Calculated maximum zone-centre phonon frequency without LO shift and density of crystals of space group I4mm

The following values of maximum zone-centre phonon frequency without LO shift and density were calculated for 9 crystals of space group I4mm with MACE-MPA-0+D3(BJ), using MACE. Unlike the other columns, the mean atomic mass follows directly from the formula.

```
crystal,"max. phonon at Γ, no LO shift (cm⁻¹)",density (g/cm³),mean atomic mass (u)
Sr2CaZr2O7,760,4.74,42.48
Sr3ZrHfO7,743,5.97,53.71
BaLaGaO4,571,6.83,58.57
MgSn7O8,571,5.70,61.45
ScBiSO2,535,6.90,63.60
MgSn3O4,534,5.25,55.55
ScBiSeO2,500,7.37,72.98
ScBiTeO2,475,7.66,82.71
Ba2Ca2BiAsS,370,4.76,95.83
```

Sr2CaZr2O7 shows the highest maximum zone-centre phonon frequency without LO shift, 760 cm⁻¹, while Ba2Ca2BiAsS shows the lowest maximum zone-centre phonon frequency without LO shift, 370 cm⁻¹. Across the table, the mean atomic mass generally falls as the maximum zone-centre phonon frequency without LO shift rises. The tendency does not hold for MgSn7O8 and MgSn3O4. The maximum zone-centre phonon frequency without LO shift of MgSn7O8 is higher, 571 cm⁻¹ against 534 cm⁻¹, but its mean atomic mass, 61.45 u, is higher than that of MgSn3O4, 55.55 u.